The table lists the volume per atom and formation energy of 9 crystals that contain calcium. All values were calculated with PBE in VASP.

```
crystal       structure  volume per atom (Å³)  formation energy (eV/atom)
Ca2ZrTiO6          C2/m                  12.4                      −3.218
CaBeCoGe2        P4/nmm                  16.1                      −0.316
Ca4Co4Si3          C2/c                  17.9                      −0.333
Ca2Mn3Ni9As7        P-6                  14.2                      −0.493
K2Ba3Ca3            R3m                  56.4                       0.134
CaZn2            P6/mmm                  22.0                      −0.277
Ca3MgNi14           R3m                  13.8                      −0.153
Ca3Ni7B2           R-3m                  13.5                      −0.343
SrCaPt6O8          Pm-3                  12.8                      −1.068
```

The volume per atom and the formation energy tend to rise together. A crystal with a larger volume per atom usually has a higher formation energy too. Ca4Co4Si3 and Ca3MgNi14 go against this trend. The volume per atom of Ca4Co4Si3 is larger (17.9 Å³ against 13.8 Å³). But its formation energy is lower (−0.333 eV/atom against −0.153 eV/atom).